### Point defects in crystals that contain iron: maximum atomic spin moment and gap between filled and empty levels

This table holds calculated values of the maximum atomic spin moment and gap between filled and empty levels for 8 point defects in crystals that contain iron, obtained with PBEsol in Quantum ESPRESSO.

```
crystal	crystal structure	defect	max. spin moment of an atom (μB)	gap between filled and empty levels (eV)
Ba3TiFe2O9	P-3m1	Ga-doped, cell of 30 atoms	3.764	0.127
LaFeBi2O6	R3	Fe-on-Bi antisite (site 1 of 2), cell of 30 atoms	3.725	0.646
CrFeO3	R-3	Ni-doped, cell of 40 atoms	3.467	0.000
Li2FeCoO4	R-3m	Zn-doped, cell of 32 atoms	3.459	0.057
CaFeSi2O6	C2/c	4.17% N	3.448	0.124
FeH2SO5	C2/c	O vacancy (next to 2 H), cell of 35 atoms	3.368	0.022
TiFe2PbO6	R3	Pb interstitial, cell of 41 atoms	3.345	0.000
FeAs2	Pnnm	Ir-doped, cell of 24 atoms	0.437	0.000
```

Where the maximum atomic spin moment is larger, the gap between filled and empty levels is mostly larger too. The tendency does not hold for Ni-doped CrFeO3 and CaFeSi2O6 with 4.17% N. With 3.467 μB against 3.448 μB, Ni-doped CrFeO3 has the larger maximum atomic spin moment, yet its gap between filled and empty levels is smaller: 0.000 eV against 0.124 eV. With 3.764 μB and 3.725 μB, the maximum atomic spin moment of Ga-doped Ba3TiFe2O9 and the Fe-on-Bi antisite in LaFeBi2O6 is almost equal, while the gap between filled and empty levels is 0.127 eV for Ga-doped Ba3TiFe2O9 and 0.646 eV for the Fe-on-Bi antisite in LaFeBi2O6.